Computed longitudinal speed of sound, lattice parameter a, estimated Vickers hardness and Debye temperature across crystals of space group P3m1

The table lists longitudinal speed of sound, lattice parameter a, estimated Vickers hardness and Debye temperature for 14 crystals of space group P3m1. All values were calculated with PBE in CP2K.

\begin{tabular}{lrrrr}
\hline
crystal & longitudinal speed of sound (km/s) & a (Å) & estimated Vickers hardness (GPa) & elastic Debye temperature (K) \\
\hline
InAlSb2 & 3.9 & 4.5536 & 3.5 & 227 \\
GaIn2Sb2P & 3.9 & 4.4467 & 3.7 & 230 \\
Al3SbAs2 & 5.3 & 4.1712 & 5.4 & 344 \\
SiGe4Sn & 4.8 & 4.1522 & 5.8 & 319 \\
Si2Ge3Sn & 5.2 & 4.1136 & 6.5 & 353 \\
In2BAs3 & 4.2 & 4.0793 & 3.7 & 249 \\
GaInP2 & 5.2 & 4.0551 & 5.6 & 337 \\
GeSn2C & 4.3 & 3.9978 & 5.2 & 284 \\
Al3AsP2 & 7.0 & 3.9476 & 6.9 & 481 \\
Al2GaP2N & 7.1 & 3.6476 & 7.7 & 512 \\
Si4GeC & 7.8 & 3.6413 & 10.3 & 594 \\
Al2AsN & 6.5 & 3.5622 & 6.5 & 450 \\
Al2PN & 8.4 & 3.4927 & 9.0 & 628 \\
GaInN2 & 6.0 & 3.4124 & 10.3 & 454 \\
\hline
\end{tabular}

As a rule, a higher estimated Vickers hardness goes with a higher Debye temperature. Some crystals may not follow it. Not every crystal fits. SiGe4Sn has a higher estimated Vickers hardness than Al3SbAs2 (5.8 GPa against 5.4 GPa), but a lower Debye temperature (319 K against 344 K).